We have now calculated the band gaps for 8 crystals that contain zirconium, using optB86b-vdW+U in VASP, and the results are collected in the table. The crystal structures were relaxed beforehand with PBE. The mean atomic mass is given by the formula of each crystal and is not an output of the calculations.

```
crystal                    band gap (eV)  mean atomic mass (u)
Zr2HfTiSe8 (Amm2)                   0.72                    87
ZrHfO4 (C2/m)                       4.11                    56
Zr2HfTiS8 (Amm2)                    1.23                    55
Sr2ZrNbO6 (P4/mmm)                  0.00                    46
SrZrO3 (cubic perovskite)           3.32                    45
Zr2HfTiO8 (P-4m2)                   2.67                    45
Zr2HfTiO8 (Amm2)                    3.22                    45
Sr2ZrVO6 (P4/mmm)                   0.00                    41
```

Put side by side, the band gap and mean atomic mass values show no clear pattern. For Zr2HfTiO8 (Amm2) 3.22 eV, Zr2HfTiS8 1.23 eV, Zr2HfTiSe8 0.72 eV, with one element swapped for the next one down the group, the band gap decreases step by step. Calculations of this kind don't show whether all of these crystals can be made, and some of them exist only on paper.